### Table of band gaps for crystals of space group I-42m

For 15 crystals of space group I-42m, the band gaps listed here were obtained from calculations with r2SCAN, carried out in VASP 6.6.1. These calculations start from structures that had been relaxed with PBEsol. The column of mean atomic mass is derived from the chemical formulae rather than from the calculations.

```
crystal     mean atomic mass (u)  band gap (eV)
ZnCu2PbTe4                113.76            0.0
Cu3AsSe4                   72.68            0.0
NaAg2BiTe4                119.76            0.0
CdCu2GeSe4                 78.50            0.1
CdCu2SnTe4                108.58            0.2
AgIO4                      49.79            0.2
Cu2HgGeS4                  66.07            0.3
LaGa2FeO6                  43.02            1.0
La2CrO6                    47.31            2.5
KHf2BiO6                   70.11            2.8
LiScZr2O6                  33.03            3.6
NaScZr2O6                  34.64            3.6
KScZr2O6                   36.25            3.6
KScHf2O6                   53.70            3.7
LaYAl2O6                   37.78            4.2
```

A tendency is apparent: the band gap is mostly smaller in those crystals where the mean atomic mass is higher. Compare KHf2BiO6 and AgIO4: the mean atomic mass is higher for KHf2BiO6 (70.11 u against 49.79 u), whereas the band gap of KHf2BiO6 is larger (2.8 eV against 0.2 eV). This does not follow the tendency. A further exception is found in KScHf2O6 and LaGa2FeO6: KScHf2O6 has the higher mean atomic mass (53.70 u against 43.02 u), yet its band gap (3.7 eV) is larger than that of LaGa2FeO6 (1.0 eV). The 9 crystals that contain oxygen have a mean band gap of 2.8 eV, while the remaining crystals have a mean of 0.1 eV.